Surface energy and mean nearest-neighbour distance of films with (100) faces from calculation

We calculated the surface energy and mean nearest-neighbour distance of 13 films with (100) faces with PET-OMat-S in UPET 0.3.1. The results are collected in the table.

```
crystal          crystal structure    film  surface energy (J/m²)  mean nearest-neighbour distance (Å)
MgZn3CdSe5(100)               Imm2   6.1 Å                  0.344                                2.484
Ga2BAs3(100)                  Imm2   3.8 Å                  0.454                                2.167
Zn5TeSe2S2(100)              I-4m2   8.1 Å                  0.287                                2.396
TiTaSiGe(100)               Pmn2_1   3.5 Å                  1.623                                2.556
PdSe2(100)                    Pa-3   6.2 Å                  0.193                                2.474
YSc4N5(100)                   C2/m  14.1 Å                  2.683                                2.163
LaFeGe3(100)                  I4mm   6.5 Å                  0.999                                2.533
TiNiSi(100)                   Pnma   9.1 Å                  2.502                                2.370
Ni2Pd(100)                    Immm   5.3 Å                  1.988                                2.469
Nb2W3Mo2(100)                 C2/m   9.9 Å                  2.949                                2.698
Cd2SnTe3(100)               I4/mmm   4.4 Å                  0.111                                2.871
WMo5(100)                     P2/m   5.4 Å                  2.931                                2.522
AlInAs2(100)                Pmn2_1   8.3 Å                  0.545                                2.513
```

For these crystals, the mean nearest-neighbour distance and the surface energy appear unrelated. Ga2BAs3(100) and YSc4N5(100) have almost the same mean nearest-neighbour distance (2.167 Å and 2.163 Å) but clearly different surface energy (0.454 J/m² and 2.683 J/m²). In this set, YSc4N5(100) has the smallest mean nearest-neighbour distance, 2.163 Å, and Cd2SnTe3(100) the largest, 2.871 Å.